This table gives calculated transverse speed of sound, band gap and estimated Vickers hardness for 10 crystals that contain phosphorus. The method is PBEsol, and the program is the unnamed code.

```
crystal	transverse speed of sound (km/s)	band gap (eV)	estimated Vickers hardness (GPa)
AlGa5As3P3 (Cm)	3.2	1.0	7.1
In5AsP3N (Imm2)	2.4	0.0	4.8
AlGaSbP (I-4m2)	3.0	0.3	5.6
GaIn6P7 (R3m)	2.7	0.5	5.1
In4SbAs2P (P3m1)	2.1	0.0	3.6
AlGa4InP6 (R3)	3.4	1.2	7.0
AlGa4P5 (I-4m2)	3.7	1.4	7.8
Ga5AsP3N (Imm2)	3.4	0.5	8.2
Ga6SbAs2P3 (Pm)	3.0	0.3	6.8
In6Sb3AsP2 (Pmm2)	2.1	0.0	3.6
```

As a rule, though not without exceptions, a higher transverse speed of sound goes with a higher estimated Vickers hardness in this table. AlGa4InP6 and AlGa5As3P3 go against the tendency. With 3.4 km/s against 3.2 km/s, the transverse speed of sound of AlGa4InP6 is higher, while its estimated Vickers hardness, 7.0 GPa, is lower than that of AlGa5As3P3, 7.1 GPa. The 7 crystals that contain gallium have a mean transverse speed of sound of 3.2 km/s, the others one of 2.2 km/s. As a rule, PBEsol gives band gaps below the measured ones.